Calculated density of states near the Fermi level, volume per atom and formation energy of crystals that contain cobalt

We calculated the density of states near the Fermi level, volume per atom and formation energy of 14 crystals that contain cobalt with PBEsol. The calculations were run in VASP. The results are in the table. We did not calculate the mean atomic mass. It comes directly from the formula of each crystal.

| crystal | structure | mean atomic mass (u) | DOS within 0.2 eV of the Fermi level (states/eV per atom) | volume per atom (Å³) | formation energy (eV/atom) |
|---|---|---|---|---|---|
| CoNi2Pd3Si3 | P3m1 | 64.43 | 0.42 | 13.76 | -0.30 |
| CoCu2Ag | R3m | 73.47 | 0.72 | 12.61 | 0.23 |
| Co5Ni2Cu | P3m1 | 59.45 | 0.95 | 10.49 | 0.02 |
| CoPtB2 | P2_1/m | 68.91 | 0.52 | 9.18 | -0.15 |
| La2TiCoO6 | P4/mmm | 48.06 | 0.17 | 11.37 | -2.93 |
| Co2AuBiO4 | C2/m | 73.48 | 0.33 | 11.96 | -0.86 |
| Co3NiC2 | Pm | 43.25 | 0.61 | 8.89 | 0.02 |
| Cd2Co3Ni3C2 | P-4m2 | 60.17 | 0.73 | 10.92 | 0.01 |
| Al2CoCu | Pmn2_1 | 44.11 | 0.47 | 12.23 | -0.34 |
| MnFeCo2 | Imm2 | 57.16 | 0.97 | 11.07 | 0.06 |
| Co3Ni3Cu2 | Pmm2 | 60.00 | 1.09 | 10.62 | 0.08 |
| Fe2Co2NiPt | Amm2 | 80.55 | 0.89 | 11.58 | -0.06 |
| MnCo2Ge | Heusler | 61.36 | 0.31 | 11.29 | -0.28 |
| Co3Pt2Re3 | P-6m2 | 140.70 | 0.97 | 13.11 | -0.03 |

There is a trend in the table. Crystals with a higher formation energy tend to have a higher density of states near the Fermi level. CoCu2Ag does not fit the trend when compared with Co3Pt2Re3. It has the higher formation energy of the two (0.23 eV/atom and -0.03 eV/atom). However, its density of states near the Fermi level is lower (0.72 states/eV per atom and 0.97 states/eV per atom). Co3NiC2 and Fe2Co2NiPt are also an exception. Co3NiC2 has the higher formation energy (0.02 eV/atom against -0.06 eV/atom), but its density of states near the Fermi level is lower (0.61 states/eV per atom against 0.89 states/eV per atom). The highest density of states near the Fermi level belongs to Co3Ni3Cu2, with 1.09 states/eV per atom. The lowest density of states near the Fermi level belongs to La2TiCoO6, with 0.17 states/eV per atom.